Results for films that contain titanium: work function and density of states near the Fermi level

We have now completed PBEsol calculations in CP2K for 13 films that contain titanium, and the table below gives the resulting work function and density of states near the Fermi level for each of them. Structural relaxation had already been carried out with r2SCAN before these values were calculated.

```
crystal             crystal structure    film  work function (eV)  DOS within 0.2 eV of the Fermi level (states/eV per atom)
ZrHfTiN3(010)                    Imm2   8.9 Å               2.342                                                       0.44
HfTiN2(110)                    P4/mmm   4.4 Å               2.576                                                       0.52
ZrHf2TiN4(010)                   C2/m   6.3 Å               3.268                                                       0.51
HfTiC(010)                       Cmmm   7.6 Å               3.476                                                       0.89
TiWO4(100)                     Pmn2_1   8.5 Å               3.554                                                       0.38
TiNb2Mo3(101)                  P4/mmm  12.0 Å               3.785                                                       1.10
Ti3Al2Ga(100)                    C2/m   4.2 Å               3.857                                                       1.76
HfTiSi2(010)                   P2_1/m   7.4 Å               3.860                                                       0.59
Ti3MoSi2C6(100)                    C2  14.5 Å               3.975                                                       0.32
HfTiMo2Si4(100)                  C2/m  12.5 Å               4.171                                                       0.44
Ti2CoNi2Si4(11-20)               P3m1   5.8 Å               4.316                                                       0.63
TiNbSi3Ge(100)                     C2   8.4 Å               4.529                                                       0.52
TiAlCoCu(110)                    Pmm2   4.4 Å               4.606                                                       0.96
```

We see no clear relation between the work function and the density of states near the Fermi level in this table. Of all the entries, TiAlCoCu(110) shows the largest work function, namely 4.606 eV, and ZrHfTiN3(010) the smallest, namely 2.342 eV.